Niobium-doped crystals: substitution energy, change in volume per atom and distance to the site's neighbours

Below are substitution energy, change in volume per atom and distance to the site's neighbours of 15 niobium-doped crystals, all computed with PET-OMat-S in UPET 0.3.1.

```
crystal   crystal structure                                                                 defect  substitution energy (eV)  change in volume (%)  mean distance to neighbours (Å)
Ti2CrN3               P-3m1                                             Nb-doped, cell of 24 atoms                     -0.76                   2.6                           2.1646
CdGeP2                I-42d                                             Nb-doped, cell of 32 atoms                      0.19                   1.0                           2.4124
WSiC2                  P3m1                                             Nb-doped, cell of 32 atoms                     -0.70                   0.7                           2.1519
TiTaRe2             Heusler                                             Nb-doped, cell of 32 atoms                      0.25                   0.5                           2.7533
WN                  WC type                                             Nb-doped, cell of 36 atoms                     -2.00                   0.4                           2.2405
MoN                    Amm2    Nb-doped, −3% biaxial strain in the (10-10) plane, cell of 32 atoms                     -1.28                   0.3                           2.1695
TiTa3C4                Pmmm                                             Nb-doped, cell of 32 atoms                      0.24                   0.1                           2.2584
Ta                      bcc                                             Nb-doped, cell of 32 atoms                      0.00                   0.0                           2.8629
TaCo2           cubic Laves                                             Nb-doped, cell of 24 atoms                      0.21                   0.0                           2.8184
HfOs                   R-3m      Nb-doped, +2% biaxial strain in the (111) plane, cell of 32 atoms                      1.22                  -0.2                           2.8161
HfSiC2                  R3m  Nb-doped, +2.25% biaxial strain in the (0001) plane, cell of 28 atoms                      0.47                  -0.7                           2.0657
ZrHf3O8                Amm2                                             Nb-doped, cell of 24 atoms                      3.87                  -0.8                           2.0350
Zr3HfO8               I-42m                                             Nb-doped, cell of 24 atoms                      3.47                  -1.0                           2.0075
ZrCo2Si2             I4/mmm                                             Nb-doped, cell of 25 atoms                      1.24                  -1.1                           2.9607
Zr2BC                  R-3m                                             Nb-doped, cell of 28 atoms                      0.07                  -1.4                           2.3394
```

Of all entries, Nb-doped ZrCo2Si2 has the largest distance to the site's neighbours (2.9607 Å) and Nb-doped Zr3HfO8 the smallest (2.0075 Å). No clear link between distance to the site's neighbours and substitution energy appears here.